SIESTA 5.4.2 calculations with RPBE gave the volume per atom and density of the 10 crystals of two elements in the table. The mean atomic mass is not a calculated result but follows from the formula.

| crystal | structure | volume per atom (Å³) | mean atomic mass (u) | density (g/cm³) |
|---|---|---|---|---|
| PbSe | rock salt | 32.1 | 143 | 7.4 |
| LaSe | rock salt | 30.7 | 109 | 5.9 |
| HfN | rock salt | 12.1 | 96 | 13.2 |
| CuPd | CsCl type | 14.2 | 85 | 9.9 |
| CdS | wurtzite | 27.3 | 72 | 4.4 |
| SrO | rock salt | 18.2 | 52 | 4.7 |
| AlAs | zinc blende | 24.3 | 51 | 3.5 |
| GaF | P4/mmm | 16.9 | 44 | 4.4 |
| BAs | CsCl type | 13.5 | 43 | 5.3 |
| TiO2 | P4_2/mnm | 11.0 | 27 | 4.0 |

The density is highest for HfN (13.2 g/cm³) and lowest for AlAs (3.5 g/cm³). On the whole, the density is higher for crystals whose mean atomic mass is higher. Not every pair fits. Although the mean atomic mass of CdS is higher than that of BAs (72 u, 43 u), its density, 4.4 g/cm³, is lower than the 5.3 g/cm³ of BAs. Although its atoms are heavier, CdS is less dense than BAs. The reason is the volume per atom, 27.3 Å³ for CdS against 13.5 Å³ for BAs, since density is mean atomic mass over volume per atom.